**Elastic constant C12, Poisson's ratio, minimum optical phonon frequency and transverse speed of sound for a set of crystals of space group R-3m that contain nitrogen**

The elastic constant C12, Poisson's ratio, minimum optical phonon frequency and transverse speed of sound given here for 18 crystals of space group R-3m that contain nitrogen are calculated values (PBE, VASP).

| crystal | C12 (GPa) | Poisson's ratio | min. optical phonon at Γ (cm⁻¹) | transverse speed of sound (km/s) |
|---|---|---|---|---|
| Al2PN | 125.88 | 0.3610 | 187 | 3.588 |
| GaInN2 | 178.39 | 0.3565 | 118 | 2.704 |
| ZnGeN2 | 115.17 | 0.3114 | 75 | 3.441 |
| YAlN2 | 133.40 | 0.2979 | 156 | 4.101 |
| InBiN2 | 96.53 | 0.2929 | -27 | 2.614 |
| GeSnN2 | 96.54 | 0.2912 | -149 | 3.156 |
| ZnSiN2 | 124.05 | 0.2912 | 83 | 4.415 |
| Y3In2N5 | 97.42 | 0.2771 | 66 | 3.502 |
| Sc3In2N5 | 103.54 | 0.2522 | 81 | 4.279 |
| Sr2NF | 32.23 | 0.2509 | 102 | 2.703 |
| Y2ScInN4 | 98.71 | 0.2508 | 88 | 4.065 |
| HfGeN2 | 78.92 | 0.2466 | -155 | 3.307 |
| ZrGeN2 | 77.78 | 0.2448 | -160 | 3.936 |
| InAlN2 | 127.91 | 0.2435 | 176 | 4.321 |
| ScAl2InN4 | 125.06 | 0.2337 | 111 | 5.001 |
| RbNbN2 | 70.15 | 0.2265 | -203 | 3.758 |
| Sc4AlN5 | 115.11 | 0.2138 | 121 | 5.882 |
| Hf5C2N3 | 125.78 | 0.2083 | 72 | 3.745 |

- The highest minimum optical phonon frequency in the table is found for Al2PN, with 187 cm⁻¹. The lowest minimum optical phonon frequency is that of RbNbN2, with -203 cm⁻¹.
- For most pairs of crystals in the table, the one with the higher minimum optical phonon frequency also has the higher elastic constant C12.
- Although the minimum optical phonon frequency of Sr2NF (102 cm⁻¹) is higher than that of Y3In2N5 (66 cm⁻¹), the elastic constant C12 of Sr2NF (32.23 GPa) is lower than that of Y3In2N5 (97.42 GPa).
- The same deviation occurs for Y2ScInN4 relative to Hf5C2N3. The higher minimum optical phonon frequency belongs to Y2ScInN4 (88 cm⁻¹ vs. 72 cm⁻¹), but its elastic constant C12 is lower (98.71 GPa vs. 125.78 GPa).
- A mean minimum optical phonon frequency of -97 cm⁻¹ is found for the 4 crystals that contain germanium, and one of 81 cm⁻¹ for the rest.

In this table, a negative frequency represents an imaginary frequency, which shows that the structure is not stable in this configuration.